For 12 crystals of two elements, the minimum direct gaps were calculated with LDA using SIESTA 5.4.2. The results are given in the table. The calculations used crystal structures that had been relaxed with r2SCAN+D3(BJ). The column of mean atomic masses follows from the formulas and requires no calculation of the crystals.

<table>
<tr><th>crystal</th><th>structure</th><th>minimum direct gap (eV)</th><th>mean atomic mass (u)</th></tr>
<tr><td>InTe</td><td>P6_3/mmc</td><td>0.213</td><td>121.2</td></tr>
<tr><td>InSe</td><td>P6_3/mmc</td><td>0.225</td><td>96.9</td></tr>
<tr><td>CuI</td><td>P4/nmm</td><td>1.799</td><td>95.2</td></tr>
<tr><td>In2Se3</td><td>Pnma</td><td>0.737</td><td>93.3</td></tr>
<tr><td>AuCl3</td><td>P2_1/c</td><td>0.997</td><td>75.8</td></tr>
<tr><td>GaSe</td><td>R3m</td><td>0.808</td><td>74.3</td></tr>
<tr><td>Sb2S3</td><td>Pnma</td><td>1.235</td><td>67.9</td></tr>
<tr><td>ZrS2</td><td>CdI2 type</td><td>1.347</td><td>51.8</td></tr>
<tr><td>GeS2</td><td>Ibam</td><td>1.762</td><td>45.6</td></tr>
<tr><td>RuO4</td><td>C2/c</td><td>2.369</td><td>33.0</td></tr>
<tr><td>V2O5</td><td>P2_1/m</td><td>1.745</td><td>26.0</td></tr>
<tr><td>C5F4</td><td>P2_1/c</td><td>2.936</td><td>15.1</td></tr>
</table>

The largest minimum direct gap in the table is found for C5F4, with 2.936 eV. The smallest minimum direct gap is that of InTe, with 0.213 eV. The minimum direct gap tends to decrease as the mean atomic mass increases: crystals whose mean atomic mass is higher mostly have a smaller minimum direct gap.

Although the mean atomic mass of CuI (95.2 u) is higher than that of Sb2S3 (67.9 u), the minimum direct gap of CuI (1.799 eV) is larger than that of Sb2S3 (1.235 eV). With mean atomic mass values of 96.9 u and 95.2 u, InSe and CuI are nearly identical in this respect, yet their minimum direct gap values, 0.225 eV and 1.799 eV, differ clearly.